The calculations covered 16 crystals that contain sodium. They were done in UPET 0.3.1 with PET-MAD-S 1.6+D3(BJ). The table records the maximum zone-centre phonon frequency without LO shift, minimum optical phonon frequency, mean nearest-neighbour distance and density for each.

| crystal | structure | max. phonon at Γ, no LO shift (cm⁻¹) | min. optical phonon at Γ (cm⁻¹) | mean nearest-neighbour distance (Å) | density (g/cm³) |
|---|---|---|---|---|---|
| NaHgSb | P6_3/mmc | 148 | -54 | 3.01 | 6.68 |
| K5NaS3 | P-62m | 294 | -76 | 2.94 | 1.87 |
| NaAuSe | P4/nmm | 217 | -64 | 2.81 | 7.21 |
| NaLiSe | P4/nmm | 377 | 108 | 2.70 | 2.87 |
| Na3Li3I2Cl4 | P2/m | 299 | 47 | 2.70 | 3.04 |
| CsNa2CuSe2 | P4mm | 263 | -53 | 2.69 | 3.69 |
| Na4SrSe2F2 | P4/mmm | 288 | -26 | 2.49 | 2.67 |
| Na2CdCl2F2 | P4/mmm | 528 | -122 | 2.47 | 2.72 |
| NaBrF | I4/mmm | 363 | 52 | 2.28 | 3.59 |
| NaSbF4 | R-3m | 439 | -130 | 2.27 | 4.39 |
| CsNa2ScF6 | I4/m | 554 | -144 | 2.19 | 3.09 |
| NaCoO2 | R-3m | 583 | 210 | 2.02 | 5.17 |
| NaTaO3 | R-3 | 772 | 104 | 2.00 | 6.67 |
| NaLiHfMoO6 | R3 | 890 | 127 | 1.96 | 5.84 |
| NaLiZrMoO6 | R3 | 884 | 130 | 1.96 | 4.51 |
| NaLi3H8N4 | C2 | 3498 | -76 | 1.30 | 1.30 |

Maximum zone-centre phonon frequency without LO shift and mean nearest-neighbour distance tended to move in opposite directions. A higher maximum zone-centre phonon frequency without LO shift usually came with a smaller mean nearest-neighbour distance. Compare NaLiSe with Na4SrSe2F2. The maximum zone-centre phonon frequency without LO shift of NaLiSe was 377 cm⁻¹, that of Na4SrSe2F2 was 288 cm⁻¹. The mean nearest-neighbour distance came to 2.70 Å and 2.49 Å. So the mean nearest-neighbour distance of NaLiSe was larger, against the tendency. NaHgSb had the largest mean nearest-neighbour distance in the table, 3.01 Å. NaLi3H8N4 had the smallest, 1.30 Å.

Negative values in the phonon table were imaginary frequencies. They showed that the structure was not stable in this form.